**Data for crystals of space group P4/mbm: elastic constant C13, minimum optical phonon frequency, mean nearest-neighbour distance and density**

For 7 crystals of space group P4/mbm, the elastic constant C13, minimum optical phonon frequency, mean nearest-neighbour distance and density were calculated with MACE-MPA-0, using MACE. The values are given in the table below.

| crystal | C13 (GPa) | min. optical phonon at Γ (cm⁻¹) | mean nearest-neighbour distance (Å) | density (g/cm³) |
|---|---|---|---|---|
| Cs3PtF5 | 15.53 | -46 | 2.4680 | 5.239 |
| Nb2MnB2 | 214.84 | 140 | 2.1627 | 7.674 |
| Y3Ag2 | 40.65 | 31 | 3.0957 | 6.035 |
| MnCr2B2 | 177.31 | 162 | 2.0408 | 6.794 |
| Al3Ge2 | 53.56 | 34 | 2.7101 | 4.207 |
| Cs3CuF5 | 13.69 | -59 | 2.4058 | 4.321 |
| La2Cu2Ag | 46.96 | 48 | 2.8363 | 7.170 |

The minimum optical phonon frequency ranges from -59 cm⁻¹ for Cs3CuF5 to 162 cm⁻¹ for MnCr2B2. A higher elastic constant C13 tends to go with a higher minimum optical phonon frequency in this table. Nb2MnB2 and MnCr2B2 run against this tendency. Although Nb2MnB2 has the higher elastic constant C13 (214.84 GPa, compared with 177.31 GPa for MnCr2B2), its minimum optical phonon frequency of 140 cm⁻¹ is lower than the 162 cm⁻¹ of MnCr2B2. The phonon frequencies are tabulated with imaginary values written as negative numbers. Any such value indicates that the structure is not stable in its present form.